## Minimum direct gap and lattice parameter a of crystals of space group P6_3/mmc that contain phosphorus

For 7 crystals of space group P6_3/mmc that contain phosphorus I calculated the minimum direct gap and lattice parameter a with PBE, using VASP. The results are in the table below.

| crystal | minimum direct gap (eV) | a (Å) |
|---|---|---|
| CaGa2P2 | 0.681 | 3.869 |
| SrGa2P2 | 0.328 | 3.942 |
| KZnP | 0.844 | 4.102 |
| SrIn2P2 | 0.163 | 4.154 |
| Li3P | 2.129 | 4.226 |
| Na3P | 0.416 | 4.963 |
| K3P | 0.295 | 5.739 |

Minimum direct gap ranges from 0.163 eV for SrIn2P2 up to 2.129 eV for Li3P. Knowing the lattice parameter a of a crystal here tells you little about its minimum direct gap. With almost equal lattice parameters a, 4.154 Å for SrIn2P2 and 4.226 Å for Li3P, the two still differ clearly in minimum direct gap: 0.163 eV against 2.129 eV.